Calculations with the unnamed plane-wave code at the PBEsol level furnish the density of states near the Fermi level, distance to the site's neighbours and change in volume per atom of the 11 point defects in crystals that contain oxygen collected in the following table.

| crystal | crystal structure | defect | DOS within 0.4 eV of the Fermi level (states/eV per atom) | mean distance to neighbours (Å) | change in volume (%) |
|---|---|---|---|---|---|
| SrCu2O3 | Cmmm | Li-doped, cell of 36 atoms | 0.295 | 1.97 | -0.33 |
| Nb4O5 | P4_2/nmc | Ti-doped, cell of 36 atoms | 0.359 | 2.07 | -0.56 |
| BaSrTa2O6 | P4/mmm | N-doped, cell of 40 atoms | 0.222 | 1.96 | 0.12 |
| VO2 | P4_2/mnm | Ti-doped, cell of 24 atoms | 0.499 | 1.95 | 0.99 |
| Pt2PbO4 | P-1 | Cu-doped, cell of 28 atoms | 0.349 | 1.92 | -1.09 |
| NbO | Pm-3m | C-doped, cell of 24 atoms | 0.327 | 2.07 | 0.80 |
| La2BiO2 | I4/mmm | N-doped, cell of 25 atoms | 0.176 | 2.30 | 1.79 |
| LuCu2O4 | I4_1/a | Zn-doped, cell of 28 atoms | 0.343 | 1.99 | 0.65 |
| FeRuBi2O6 | R3 | Ni-doped, cell of 40 atoms | 0.612 | 2.05 | -0.59 |
| ZnCdO2 | R-3m | 7.14% Cl | 0.041 | 2.56 | 5.69 |
| ReWO6 | Pmma | 4.17% As | 0.214 | 2.09 | 2.00 |

- On the whole, crystals with a larger change in volume per atom have a lower density of states near the Fermi level, though the tendency is not without exceptions.
- Compare Ti-doped VO2 with Li-doped SrCu2O3. With 0.99 % against -0.33 %, Ti-doped VO2 has a larger change in volume per atom, yet its density of states near the Fermi level of 0.499 states/eV per atom is higher than the 0.295 states/eV per atom of Li-doped SrCu2O3.
- The tendency is also broken by C-doped NbO and N-doped BaSrTa2O6. Of the two, C-doped NbO has the larger change in volume per atom, 0.80 % as against 0.12 %, while its density of states near the Fermi level (0.327 states/eV per atom) is nonetheless higher than that of N-doped BaSrTa2O6 (0.222 states/eV per atom).
- The density of states near the Fermi level ranges from 0.041 states/eV per atom for ZnCdO2 with 7.14% Cl to 0.612 states/eV per atom for Ni-doped FeRuBi2O6.